### Exercise: minimum direct gaps for crystals of three elements

This exercise uses 10 crystals of three elements. Their minimum direct gaps come from calculations with HSE03 in VASP 6.6.1. The crystal structures were relaxed beforehand with PBE+D3(BJ). Unlike the other values, the mean atomic mass follows directly from the formula.

| crystal | mean atomic mass (u) | minimum direct gap (eV) |
|---|---|---|
| CaMg2I6 (C2/m) | 94.5 | 4.281 |
| HfNCl (Pmmn) | 76.0 | 3.031 |
| LaTaCl8 (P2) | 60.3 | 3.004 |
| ScTaCl8 (P2) | 51.0 | 2.946 |
| YTaCl8 (P2) | 55.3 | 2.922 |
| SiSeS (P3m1) | 46.4 | 2.049 |
| MgSn5O6 (Cm) | 59.5 | 1.722 |
| ZrSeS (P3m1) | 67.4 | 1.292 |
| GeSiC2 (P-6m2) | 31.2 | 0.822 |
| BiSbTe3 (R3m) | 142.7 | 0.243 |

Is the minimum direct gap related to the mean atomic mass here? The table shows no clear link. Take the 4 crystals that contain chlorine. Their minimum direct gap is 2.976 eV on average. The remaining crystals average 1.735 eV. Going down the group in ScTaCl8 2.946 eV, YTaCl8 2.922 eV, LaTaCl8 3.004 eV, the minimum direct gap does not follow a single trend. Of all the crystals, CaMg2I6 has the largest minimum direct gap. It is 4.281 eV. At the other end stands BiSbTe3, with 0.243 eV.